Density of states near the Fermi level and net spin moment per atom, calculated with PBEsol in GPAW 26.7.0, for 13 crystals that contain boron. Values are below. Before these runs, all structures were relaxed with PBE. Mean atomic mass was taken from the chemical formula. No calculation involved.

```
crystal,DOS within 0.2 eV of the Fermi level (states/eV per atom),mean atomic mass (u),net moment per atom (μB)
CdFe4PbB4 (Cmmm),0.6,59,0.4
FeCoNi2B2 (Fmm2),0.9,42,0.5
Fe3NiB4 (Cm),0.7,34,0.2
FeB (Pnma),0.8,33,0.6
MgFe2B2 (I4/mmm),0.5,32,0.5
Co3B (P-3m1),1.0,47,0.7
Mn2AlB2 (Cmmm),0.6,32,0.1
FeCoNi2B4 (Pmm2),0.5,34,0.2
FeBC (P6_3mc),0.5,26,0.9
TiCrMo2B4 (Amm2),0.6,42,0.0
MgFeB4 (P6/mmm),0.5,21,0.4
LuFe2B2 (I4/mmm),0.6,62,0.6
Fe3CoB4 (Pm),0.7,34,0.4
```

Density of states near the Fermi level shows no clear dependence on net spin moment per atom in these rows. The net spin moment per atom of FeBC is the largest here, 0.9 μB. That of TiCrMo2B4 is the smallest, 0.0 μB.